The table holds calculated band gap, density and mean nearest-neighbour distance. It covers 7 crystals that contain cadmium. The calculations used RPBE in GPAW. The mean atomic mass is not a calculated result. It follows from the formula.

```
crystal           structure  band gap (eV)  mean atomic mass (u)  density (g/cm³)  mean nearest-neighbour distance (Å)
CdZnS2                P-4m2            1.4                  60.5            4.225                               2.4518
RbCdF3     cubic perovskite            3.2                  51.0            4.424                               2.4762
CdCO3                  R-3c            2.6                  34.5            4.577                               1.5163
ZnCd2SeS2              P3m1            1.1                  72.2            4.598                               2.5105
In2CdSe4              I-42m            0.9                  94.0            4.909                               2.6702
ZnCd2Se3              I-4m2            0.7                  87.9            5.100                               2.6244
CdHgTeSe                R3m            0.0                 129.9            6.203                               2.7706
```

Of all entries, CdHgTeSe has the largest mean nearest-neighbour distance: 2.7706 Å. At the other end is CdCO3, with 1.5163 Å. The mean atomic mass and the mean nearest-neighbour distance tend to rise together. A higher mean atomic mass usually comes with a larger mean nearest-neighbour distance. Not every pair fits. For CdZnS2 the mean atomic mass is 60.5 u and the mean nearest-neighbour distance is 2.4518 Å. For RbCdF3 they are 51.0 u and 2.4762 Å. The mean nearest-neighbour distance of CdZnS2 is smaller, although its mean atomic mass is higher.